For 10 films with (001) faces, work function and surface energy were computed. The method was r2SCAN, and the program was the unnamed code. The table shows the results.

| crystal | crystal structure | film | work function (eV) | surface energy (J/m²) |
|---|---|---|---|---|
| Al2CoNi(001) | P2_1 | 9.1 Å | 4.45 | 2.71 |
| TiW(001) | P2_1/m | 5.1 Å | 3.42 | 2.59 |
| NiPdSi2(001) | P2_1/m | 17.8 Å | 4.68 | 1.80 |
| NiRhAs(001) | P4/nmm | 12.2 Å | 4.37 | 1.60 |
| NiGe(001) | Pnma | 5.7 Å | 4.50 | 1.50 |
| CoNiSi2(001) | P2_1 | 4.5 Å | 4.77 | 1.43 |
| Au2Pd(001) | I4/mmm | 12.1 Å | 5.12 | 1.15 |
| NiSi(001) | P2_13 | 4.5 Å | 4.79 | 1.02 |
| Cu3Sn(001) | Pmmn | 14.3 Å | 4.56 | 0.89 |
| InP(001) | rock salt | 8.2 Å | 4.88 | 0.50 |

Crystals with a higher surface energy mostly have a smaller work function. NiPdSi2(001) does not follow this. Its surface energy is higher than that of NiGe(001), 1.80 J/m² against 1.50 J/m². Yet its work function is larger: 4.68 eV against 4.50 eV. The work function is largest for Au2Pd(001) (5.12 eV) and smallest for TiW(001) (3.42 eV).